## Computed band gaps for crystals that contain oxygen

Calculated values of the band gaps are reported for 7 crystals that contain oxygen. VASP 6.6.1 was used throughout, with HSE06 as the method. The structures used here were obtained from a preceding relaxation with PBEsol. The mean atomic mass is included for reference and is derived from the chemical formula rather than from the calculations.

```
crystal              mean atomic mass (u)  band gap (eV)
CaTiO3 (P4mm)                       27.19            3.8
BaLaScO4 (I4mm)                     55.03            4.4
Ta2Sn2Pb4O13 (Imm2)                 77.91            2.5
Cr2CuO3 (C2/m)                      35.92            1.9
Y2Si2O7 (C2/m)                      31.45            6.7
Sr2TiPbO6 (P4mm)                    52.63            2.2
Zn2SO (P4/mmm)                      44.70            1.0
```

For the crystals in the table, the band gap gives no clear indication of the mean atomic mass. Of all entries, Y2Si2O7 shows the largest band gap (6.7 eV) and Zn2SO the smallest (1.0 eV).